Calculated lattice parameter a and maximum zone-centre phonon frequency without LO shift of crystals of space group P-4m2 that contain selenium

Below you will find 10 crystals of space group P-4m2 that contain selenium. Their lattice parameter a and maximum zone-centre phonon frequency without LO shift were computed with PET-OMAD-S in UPET. Unlike the other columns, the mean atomic mass is taken from the formula and not from the calculations.

| crystal | a (Å) | max. phonon at Γ, no LO shift (cm⁻¹) | mean atomic mass (u) |
|---|---|---|---|
| Hg4Te3Se | 4.5488 | 146 | 158 |
| Cd2TeSe | 4.4459 | 168 | 108 |
| Cd4Te3Se | 4.5241 | 169 | 114 |
| ZnCd2HgSe4 | 4.2133 | 203 | 101 |
| Zn4Te3Se | 4.2228 | 208 | 90 |
| In3AuAs2Se2 | 4.3010 | 215 | 106 |
| Hg4Se3S | 4.2895 | 226 | 134 |
| MgHgSe2 | 4.2984 | 276 | 96 |
| Mg2SeS | 4.0979 | 317 | 40 |
| LiIn3As2Se2 | 4.2507 | 344 | 82 |

Crystals with a higher maximum zone-centre phonon frequency without LO shift tend to have a lower mean atomic mass, though not in every case. Compare Hg4Se3S with ZnCd2HgSe4: Hg4Se3S has a higher maximum zone-centre phonon frequency without LO shift (226 cm⁻¹ versus 203 cm⁻¹), and still its mean atomic mass of 134 u is higher than the 101 u of ZnCd2HgSe4. In the series Zn4Te3Se 208 cm⁻¹, Cd4Te3Se 169 cm⁻¹, Hg4Te3Se 146 cm⁻¹, only one element changes, moving down a group, and the maximum zone-centre phonon frequency without LO shift decreases every time.